Calculated minimum optical phonon frequency, mean nearest-neighbour distance and shear modulus across crystals of space group P2_1

For 14 crystals of space group P2_1, we calculated minimum optical phonon frequency, mean nearest-neighbour distance and shear modulus with MACE-MPA-0 as implemented in MACE 0.3.16, and the results are collected below.

| crystal | min. optical phonon at Γ (cm⁻¹) | mean nearest-neighbour distance (Å) | shear modulus (GPa) |
|---|---|---|---|
| Fe2BSb | 75 | 2.1663 | 33.6 |
| CoPtSi2 | 80 | 2.3699 | 43.8 |
| CoIrGe2 | 72 | 2.3860 | 53.9 |
| FePdAs2Se2 | 90 | 2.3979 | 58.9 |
| Ru2SiC | 125 | 2.0833 | 65.4 |
| Al2NiPt | 96 | 2.4828 | 72.6 |
| TiNbNO3 | 107 | 1.9824 | 72.7 |
| ScNbO4 | 110 | 2.0374 | 79.1 |
| VFeSi2 | 136 | 2.3234 | 79.1 |
| HfNbNO3 | 94 | 2.0259 | 79.9 |
| FePdSi2 | 91 | 2.3500 | 80.9 |
| NbAlO4 | 118 | 1.9266 | 81.0 |
| ZrNbNO3 | 116 | 2.0362 | 82.2 |
| MnMoSi2 | 132 | 2.4028 | 95.8 |

On the whole, the shear modulus follows the minimum optical phonon frequency: a crystal with a higher minimum optical phonon frequency usually has a higher shear modulus. The tendency does not hold for Ru2SiC and FePdSi2. The minimum optical phonon frequency is 125 cm⁻¹ for Ru2SiC and 91 cm⁻¹ for FePdSi2, while the shear modulus is 65.4 GPa and 80.9 GPa respectively, so the shear modulus of Ru2SiC is lower. The same thing happens with VFeSi2 and ZrNbNO3. Here VFeSi2 has the higher minimum optical phonon frequency, 136 cm⁻¹ against 116 cm⁻¹, yet its shear modulus is lower: 79.1 GPa for VFeSi2 and 82.2 GPa for ZrNbNO3. Of all entries, VFeSi2 has the highest minimum optical phonon frequency, at 136 cm⁻¹, and CoIrGe2 the lowest, at 72 cm⁻¹. In the series TiNbNO3 107 cm⁻¹, ZrNbNO3 116 cm⁻¹, HfNbNO3 94 cm⁻¹, only one element changes, moving down its group, but the minimum optical phonon frequency does not change in one direction throughout.